Crystals of space group Pmm2: density and volume per atom

We calculated the density and volume per atom of 9 crystals of space group Pmm2. The method was PET-OMAD-S, and the program was UPET.

```json
[
  {"crystal": "Al2Ga4AsP5", "density (g/cm³)": 3.774, "volume per atom (Å³)": 20.6},
  {"crystal": "GaIn3Sb3As", "density (g/cm³)": 5.643, "volume per atom (Å³)": 31.4},
  {"crystal": "InCuTeO", "density (g/cm³)": 6.583, "volume per atom (Å³)": 20.3},
  {"crystal": "TaNbO5", "density (g/cm³)": 6.066, "volume per atom (Å³)": 13.8},
  {"crystal": "TaWC2", "density (g/cm³)": 14.973, "volume per atom (Å³)": 10.8},
  {"crystal": "Hf2Ti2CN3", "density (g/cm³)": 9.939, "volume per atom (Å³)": 10.6},
  {"crystal": "Ag3Au3Sn2", "density (g/cm³)": 12.738, "volume per atom (Å³)": 18.8},
  {"crystal": "CdAg5Sn2", "density (g/cm³)": 9.855, "volume per atom (Å³)": 18.7},
  {"crystal": "Zn3Ni3Ge2", "density (g/cm³)": 8.577, "volume per atom (Å³)": 12.5}
]
```

The volume per atom is largest for GaIn3Sb3As (31.4 Å³) and smallest for Hf2Ti2CN3 (10.6 Å³). In most cases, a crystal with a higher density has a smaller volume per atom. This is a tendency, not a law.

Among the departures from this tendency is Ag3Au3Sn2. Its density of 12.738 g/cm³ exceeds the 8.577 g/cm³ of Zn3Ni3Ge2, whereas its volume per atom (18.8 Å³) is larger than the 12.5 Å³ found for Zn3Ni3Ge2. The atoms of Ag3Au3Sn2 have a mean mass of 143.99 u. Those of Zn3Ni3Ge2 have 64.68 u. This difference explains why Ag3Au3Sn2 is the denser crystal, even with its larger volume per atom. Density is simply mean atomic mass divided by volume per atom.